### Films that contain magnesium: electron affinity, band gap and ionisation energy

For 9 films that contain magnesium, the electron affinity, band gap and ionisation energy were calculated with TASK in VASP 6.6.1 and collected in the table below. Before these calculations, all structures had been relaxed using HSE06.

```json
[
  {"crystal": "MgNiO3(0001)", "crystal structure": "R-3", "film": "4.5 Å", "electron affinity (eV)": 2.221, "band gap (eV)": 1.80, "ionisation energy (eV)": 4.0},
  {"crystal": "MgSn2Pb2Se5(010)", "crystal structure": "Imm2", "film": "12.0 Å", "electron affinity (eV)": 2.682, "band gap (eV)": 1.56, "ionisation energy (eV)": 4.2},
  {"crystal": "MgTe(11-20)", "crystal structure": "NiAs type", "film": "12.5 Å", "electron affinity (eV)": 2.482, "band gap (eV)": 3.62, "ionisation energy (eV)": 6.1},
  {"crystal": "BaMg2As2(11-20)", "crystal structure": "P-3m1", "film": "13.4 Å", "electron affinity (eV)": 1.608, "band gap (eV)": 2.45, "ionisation energy (eV)": 4.1},
  {"crystal": "MgZn2P2(11-20)", "crystal structure": "P-3m1", "film": "5.9 Å", "electron affinity (eV)": 3.401, "band gap (eV)": 1.58, "ionisation energy (eV)": 5.0},
  {"crystal": "SrMg2As2(11-20)", "crystal structure": "P-3m1", "film": "17.6 Å", "electron affinity (eV)": 1.678, "band gap (eV)": 2.64, "ionisation energy (eV)": 4.3},
  {"crystal": "MgS(11-20)", "crystal structure": "wurtzite", "film": "18.1 Å", "electron affinity (eV)": 1.014, "band gap (eV)": 5.89, "ionisation energy (eV)": 6.9},
  {"crystal": "Mg3N2(10-10)", "crystal structure": "P6_3/mmc", "film": "9.0 Å", "electron affinity (eV)": 1.389, "band gap (eV)": 1.38, "ionisation energy (eV)": 2.8},
  {"crystal": "Mg2CdSe3(010)", "crystal structure": "Cc", "film": "19.0 Å", "electron affinity (eV)": 2.796, "band gap (eV)": 3.73, "ionisation energy (eV)": 6.5}
]
```

No crystal in the table exceeded MgS(11-20) in band gap, which came to 5.89 eV, and none fell below Mg3N2(10-10), at 1.38 eV. A higher ionisation energy mostly went together with a larger band gap. An exception was MgSn2Pb2Se5(010): its ionisation energy of 4.2 eV was higher than the 4.0 eV of MgNiO3(0001), yet its band gap, 1.56 eV, was smaller than that of MgNiO3(0001), 1.80 eV. The tendency did not hold for MgZn2P2(11-20) and BaMg2As2(11-20) either. Of the two, MgZn2P2(11-20) had the higher ionisation energy (5.0 eV, against 4.1 eV for BaMg2As2(11-20)), and yet the band gap of MgZn2P2(11-20), 1.58 eV, was smaller than the 2.45 eV of BaMg2As2(11-20).